# The ionisation energy, mean nearest-neighbour distance and band gap of films that contain oxygen

Each row of the table is one of 12 films that contain oxygen, with its ionisation energy, mean nearest-neighbour distance and band gap as obtained from PBE calculations in VASP 6.6.1.

```json
[
  {"crystal": "ZnBe3O4(010)", "crystal structure": "Amm2", "film": "6.8 Å", "ionisation energy (eV)": 4.380, "mean nearest-neighbour distance (Å)": 1.540, "band gap (eV)": 0.495},
  {"crystal": "ZrSiO4(001)", "crystal structure": "I4_1/a", "film": "10.6 Å", "ionisation energy (eV)": 7.363, "mean nearest-neighbour distance (Å)": 1.745, "band gap (eV)": 3.960},
  {"crystal": "TiZnO3(11-20)", "crystal structure": "R3c", "film": "7.7 Å", "ionisation energy (eV)": 7.009, "mean nearest-neighbour distance (Å)": 1.857, "band gap (eV)": 2.598},
  {"crystal": "AlGaO3(100)", "crystal structure": "–", "film": "12 Å, Al at the surface", "ionisation energy (eV)": 6.812, "mean nearest-neighbour distance (Å)": 1.862, "band gap (eV)": 2.957},
  {"crystal": "Li2PdO2(010)", "crystal structure": "Immm", "film": "3.8 Å", "ionisation energy (eV)": 3.810, "mean nearest-neighbour distance (Å)": 1.937, "band gap (eV)": 1.279},
  {"crystal": "NbInO4(001)", "crystal structure": "P2/c", "film": "7.8 Å", "ionisation energy (eV)": 6.555, "mean nearest-neighbour distance (Å)": 1.942, "band gap (eV)": 2.457},
  {"crystal": "KLaTi2O6(100)", "crystal structure": "I-42m", "film": "5.5 Å", "ionisation energy (eV)": 4.962, "mean nearest-neighbour distance (Å)": 1.988, "band gap (eV)": 3.010},
  {"crystal": "Zn2CdO3(010)", "crystal structure": "Imm2", "film": "10.2 Å", "ionisation energy (eV)": 6.108, "mean nearest-neighbour distance (Å)": 1.990, "band gap (eV)": 0.800},
  {"crystal": "ZrHf3O8(010)", "crystal structure": "Immm", "film": "6.9 Å", "ionisation energy (eV)": 7.394, "mean nearest-neighbour distance (Å)": 1.996, "band gap (eV)": 3.983},
  {"crystal": "ZrO2(100)", "crystal structure": "Pca2_1", "film": "8.0 Å", "ionisation energy (eV)": 7.122, "mean nearest-neighbour distance (Å)": 2.019, "band gap (eV)": 3.715},
  {"crystal": "Y2O3(0001)", "crystal structure": "R-3c", "film": "5.1 Å", "ionisation energy (eV)": 3.354, "mean nearest-neighbour distance (Å)": 2.112, "band gap (eV)": 2.020},
  {"crystal": "LaYO3(11-20)", "crystal structure": "P3m1", "film": "7.6 Å", "ionisation energy (eV)": 4.185, "mean nearest-neighbour distance (Å)": 2.224, "band gap (eV)": 2.830}
]
```

At 3.983 eV, the band gap of ZrHf3O8(010) is the largest in this set, while ZnBe3O4(010) has the smallest band gap, 0.495 eV. Across most of the table, the crystals with a larger band gap are also the ones with a higher ionisation energy.

This does not hold for KLaTi2O6(100) and TiZnO3(11-20). Although KLaTi2O6(100) has the larger band gap of the two (3.010 eV against 2.598 eV), its ionisation energy is lower, at 4.962 eV against 7.009 eV. Another case that does not follow the tendency is Y2O3(0001) compared with ZnBe3O4(010). With 2.020 eV, Y2O3(0001) has the larger band gap of the two, against 0.495 eV for ZnBe3O4(010), but its ionisation energy of 3.354 eV is lower than the 4.380 eV found for ZnBe3O4(010). Although AlGaO3(100) and KLaTi2O6(100) are close in band gap (2.957 eV and 3.010 eV), their ionisation energy is clearly not the same, at 6.812 eV for AlGaO3(100) and 4.962 eV for KLaTi2O6(100).